For this table I ran VASP with r2SCAN on 18 films that contain scandium and took their surface energy, minimum direct gap, electron affinity and ionisation energy from the output.

```
crystal           crystal structure    film  surface energy (J/m²)  minimum direct gap (eV)  electron affinity (eV)  ionisation energy (eV)
ScOF(010)                    P2_1/c  10.2 Å                  2.221                      3.1                   0.815                     3.9
LiScO2(001)                P4_12_12   6.6 Å                  1.349                      3.9                   1.325                     5.2
Sc2GaN3(100)                 Cmc2_1   5.4 Å                  1.655                      1.3                   1.922                     3.3
ScGaN2(11-20)                  P3m1  10.1 Å                  1.450                      2.3                   2.202                     4.5
MgScGaO4(11-20)                 R3m   4.9 Å                  1.486                      3.6                   2.234                     5.8
Sc4InN5(110)                 I4/mmm   6.8 Å                  1.252                      1.4                   2.556                     3.9
Sc2InN3(010)                   Immm   9.2 Å                  1.156                      1.8                   2.564                     4.2
Sc2AlN3(001)                 I4/mmm  19.6 Å                  1.075                      0.5                   2.617                     3.1
Sc2SeC(11-20)                   R3m   5.6 Å                  0.846                      1.1                   2.632                     3.7
Sc3AlN4(010)                   C2/m   7.7 Å                  2.877                      0.9                   2.635                     3.6
ScTaO4(010)                    P2/c   5.7 Å                  1.024                      4.6                   2.977                     7.5
MgSc2GeO6(010)               P2_1/c   8.0 Å                  1.647                      3.5                   3.072                     6.6
ScGaO3(001)                    Pnma   7.5 Å                  1.670                      3.4                   3.385                     6.8
ScInO3(11-20)                  P3m1   8.4 Å                  1.410                      2.7                   3.479                     6.1
ScIn2Cu3O6(010)                C2/m   9.8 Å                  1.060                      0.9                   3.506                     4.4
Sc2Ge2Te4Se(010)                 Cm   8.6 Å                  0.243                      1.4                   3.876                     5.0
ScCuTe2(11-20)                 P3m1   4.2 Å                  0.349                      1.3                   3.941                     5.3
Sc2GeTe3Se(010)                Imm2  14.5 Å                  0.317                      0.6                   4.162                     4.6
```

- Where the ionisation energy is higher, the minimum direct gap is mostly larger as well.
- One case that goes against this is ScCuTe2(11-20) and ScOF(010): ScCuTe2(11-20) has the higher ionisation energy of the two (5.3 eV against 3.9 eV), yet its minimum direct gap of 1.3 eV is smaller than the 3.1 eV of ScOF(010).
- LiScO2(001) and ScCuTe2(11-20) have nearly the same ionisation energy (5.2 eV and 5.3 eV), but their minimum direct gaps differ clearly: 3.9 eV and 1.3 eV.
- Split by whether they contain oxygen, the crystals give mean ionisation energies of 5.8 eV (those 8) and 4.1 eV (the rest).